### Calculated outward shift of the neighbours and defect formation energy of point defects in crystals that contain scandium

The outward shift of the neighbours and defect formation energy of 13 point defects in crystals that contain scandium were computed at the PBEsol level with VASP. The table below gives the results.

```json
[
  {"crystal": "Sr2ScVO6", "crystal structure": "I4/m", "defect": "V-on-Sr antisite, cell of 30 atoms", "mean outward shift of neighbours (Å)": -0.084, "defect formation energy (eV)": 3.5},
  {"crystal": "ScGa2InO6", "crystal structure": "R3", "defect": "Ga-on-Sc antisite, cell of 40 atoms", "mean outward shift of neighbours (Å)": -0.070, "defect formation energy (eV)": 4.0},
  {"crystal": "ScAl2GaO6", "crystal structure": "R3", "defect": "Ga-on-Sc antisite, cell of 40 atoms", "mean outward shift of neighbours (Å)": -0.064, "defect formation energy (eV)": 4.0},
  {"crystal": "ScZrCu2", "crystal structure": "P4/mmm", "defect": "Zr vacancy, cell of 31 atoms", "mean outward shift of neighbours (Å)": -0.013, "defect formation energy (eV)": 2.0},
  {"crystal": "ScAlO3", "crystal structure": "R3c", "defect": "O vacancy, cell of 39 atoms", "mean outward shift of neighbours (Å)": -0.012, "defect formation energy (eV)": 6.7},
  {"crystal": "ScCoTe", "crystal structure": "P-43m", "defect": "Te-on-Sc antisite (10-fold site), cell of 24 atoms", "mean outward shift of neighbours (Å)": -0.007, "defect formation energy (eV)": -2.8},
  {"crystal": "Sc4ZrHfO10", "crystal structure": "Amm2", "defect": "O vacancy (next to 2 Sc and 1 Zr), cell of 31 atoms", "mean outward shift of neighbours (Å)": 0.023, "defect formation energy (eV)": 6.7},
  {"crystal": "ScTaInC", "crystal structure": "P-6m2", "defect": "Sc vacancy, cell of 31 atoms", "mean outward shift of neighbours (Å)": 0.085, "defect formation energy (eV)": 4.5},
  {"crystal": "Sc2Al3InN6", "crystal structure": "Cm", "defect": "In-on-Al antisite (site 2 of 3), cell of 36 atoms", "mean outward shift of neighbours (Å)": 0.121, "defect formation energy (eV)": 3.5},
  {"crystal": "Sc2GaIn2N5", "crystal structure": "R3m", "defect": "Sc vacancy (site 1 of 2), cell of 29 atoms", "mean outward shift of neighbours (Å)": 0.138, "defect formation energy (eV)": 9.1},
  {"crystal": "ScInN2", "crystal structure": "P4/mmm", "defect": "Sc vacancy, cell of 31 atoms", "mean outward shift of neighbours (Å)": 0.145, "defect formation energy (eV)": 8.9},
  {"crystal": "YSc4N5", "crystal structure": "C2/m", "defect": "Sc vacancy (site 1 of 2), cell of 29 atoms", "mean outward shift of neighbours (Å)": 0.178, "defect formation energy (eV)": 9.5},
  {"crystal": "Sc3AlN4", "crystal structure": "Pmmm", "defect": "Al vacancy, +0.75% biaxial strain in the (100) plane, cell of 31 atoms", "mean outward shift of neighbours (Å)": 0.183, "defect formation energy (eV)": 7.4}
]
```

The outward shift of the neighbours mostly rose with the defect formation energy across the table. An exception appeared between the Ga-on-Sc antisite in ScGa2InO6 and the Te-on-Sc antisite in ScCoTe. The defect formation energy was 4.0 eV for the Ga-on-Sc antisite in ScGa2InO6 and -2.8 eV for the Te-on-Sc antisite in ScCoTe, but the outward shift of the neighbours was -0.070 Å and -0.007 Å, so the outward shift of the neighbours of the Ga-on-Sc antisite in ScGa2InO6 was smaller. The mean defect formation energy was 7.7 eV for the 5 crystals that contain nitrogen and 3.6 eV for all other entries. The defect energies assumed neutral defects and exchange of atoms with the pure elements.